# Change in volume per atom and distance to the site's neighbours of point defects in crystals that contain manganese

For 9 point defects in crystals that contain manganese, the change in volume per atom and distance to the site's neighbours were computed at the MACE-MPA-0 level in MACE 0.3.16 and are listed here.

```
crystal    crystal structure                      defect  change in volume (%)  mean distance to neighbours (Å)
VMn                CsCl type                      25% Mo                   7.2                           2.5485
Mn3Fe3Ge2               Amm2                    16.7% Co                   1.1                           2.5553
TiMn2SnO6                 R3  Sc-doped, cell of 40 atoms                   0.4                           2.1452
MnIn2FeO6              P-6m2                      25% Sn                   0.1                           2.1681
MnCo2Ge              Heusler  Fe-doped, cell of 32 atoms                   0.0                           2.4664
MnFe2Co                 P2/m                      25% Ni                   0.0                           2.4773
YMn2O4                  C2/c                    12.5% Fe                  −0.3                           1.9632
NaMnSb                P4/nmm  Ni-doped, cell of 24 atoms                  −1.1                           2.6458
MnHgSe2                   Cm  Cu-doped, cell of 32 atoms                  −1.9                           2.4788
```

At the top of the range for distance to the site's neighbours was Ni-doped NaMnSb with 2.6458 Å. At the bottom was YMn2O4 with 12.5% Fe with 1.9632 Å. Across the table, the distance to the site's neighbours gave no clear indication of the change in volume per atom. With almost equal distances to the site's neighbours (2.5485 Å and 2.5553 Å), VMn with 25% Mo and Mn3Fe3Ge2 with 16.7% Co still came out with clearly different changes in volume per atom, 7.2 % and 1.1 %. Taking only the 3 crystals that contain oxygen gave a mean distance to the site's neighbours of 2.0922 Å. The other crystals averaged 2.5287 Å.